# Formation energy, band gap and volume per atom of crystals that contain oxygen

For 17 crystals that contain oxygen, the table gives the formation energy, band gap and volume per atom as calculated in the unnamed plane-wave code at the rVV10 level. Mean atomic masses need no calculation of the kind above. They are read off the chemical formula.

```
crystal             formation energy (eV/atom)  band gap (eV)  volume per atom (Å³)  mean atomic mass (u)
H16C11O2 (P-1)                           −0.21            2.7                 7.928                  6.22
InCuO (Pma2)                             −0.58            0.0                18.282                 64.79
PdSe2O5 (C2/c)                           −0.74            0.8                14.804                 43.04
CuSnO2 (Cm)                              −0.93            0.0                15.435                 53.56
Cd3CuSn2O6 (P4mm)                        −0.94            0.0                15.988                 61.18
ZnCdO2 (P4mm)                            −0.97            0.0                14.110                 52.45
SnPbO2 (Cmc2_1)                          −1.29            1.4                18.822                 89.48
MoTeO6 (P2_1/m)                          −1.32            0.0                12.775                 39.94
GeSn3O4 (I4mm)                           −1.38            0.6                17.843                 61.59
Mg5CdPb6O12 (I4mm)                       −1.67            0.9                18.214                 69.55
NbBr2O (C2)                              −1.85            0.8                23.243                 67.18
CrMoO6 (P2_1/m)                          −1.89            1.4                12.489                 30.49
SiGeSn2O8 (Immm)                         −1.91            0.9                10.774                 38.84
MoO3 (Pnma)                              −2.09            1.9                12.924                 35.99
Ti2PbBiO6 (R3)                           −2.34            0.0                15.160                 60.79
AlGaO3 (Cmc2_1)                          −2.49            2.8                10.332                 28.94
TiNb3O8 (P2/m)                           −2.86            0.0                11.813                 37.88
```

The volume per atom and the mean atomic mass tend to rise together: a larger volume per atom usually comes with a higher mean atomic mass. CrMoO6 and SiGeSn2O8 go against this tendency. CrMoO6 has the larger volume per atom (12.489 Å³ against 10.774 Å³), yet its mean atomic mass is lower: 30.49 u against 38.84 u.